Data on point defects in crystals that contain silver: substitution energy and distance to the site's neighbours

Listed here are 13 point defects in crystals that contain silver together with their substitution energy and distance to the site's neighbours, which were computed with PET-OMAD-S using UPET.

```
crystal	crystal structure	defect	substitution energy (eV)	mean distance to neighbours (Å)
Na3In2Ag	Fd-3m	Au-doped, cell of 24 atoms	-0.55	2.90
Li3Ag	P6_3/mmc	Cu-doped, cell of 24 atoms	0.23	2.75
LiAg2AsO4	I-42m	Cd-doped, cell of 32 atoms	-0.83	2.26
CuAg5Sn2	Pm	Sb-doped, cell of 32 atoms	0.29	2.95
Cs2YAgCl6	Fm-3m	Cu-doped, cell of 40 atoms	0.31	2.90
La2Al6AgAu	P4mm	Pb-doped, cell of 30 atoms	0.44	2.83
In4CuAg	I422	Li-doped, cell of 24 atoms	-0.41	2.80
Mg3Ag2Te4	P-43m	Bi-doped, cell of 36 atoms	1.97	2.84
TaAgS3	Cmcm	As-doped, cell of 30 atoms	1.55	2.53
Ca3Ag3BiP2	P-6	Si-doped, cell of 27 atoms	1.33	2.88
InAgSe2	R-3m	Cl-doped, cell of 52 atoms	-0.76	2.88
LiAg7	Fm-3m	Au-doped, cell of 32 atoms	-0.15	2.85
Ag2GeS3	Cmc2_1	Se-doped, cell of 48 atoms	0.21	2.32
```

At one end of the range stands Bi-doped Mg3Ag2Te4, whose substitution energy of 1.97 eV is the highest in the table, and at the other end Cd-doped LiAg2AsO4, with −0.83 eV. No consistent pattern links the distance to the site's neighbours to the substitution energy among the crystals listed.

A mean substitution energy of −0.57 eV is found for the 3 crystals that contain indium, against 0.54 eV for all other entries. Au-doped Na3In2Ag and Si-doped Ca3Ag3BiP2 nearly match in distance to the site's neighbours, at 2.90 Å and 2.88 Å, but not in substitution energy, where they give −0.55 eV and 1.33 eV. Only neutral defects are treated, and the energies assume that atoms are exchanged with the pure elements.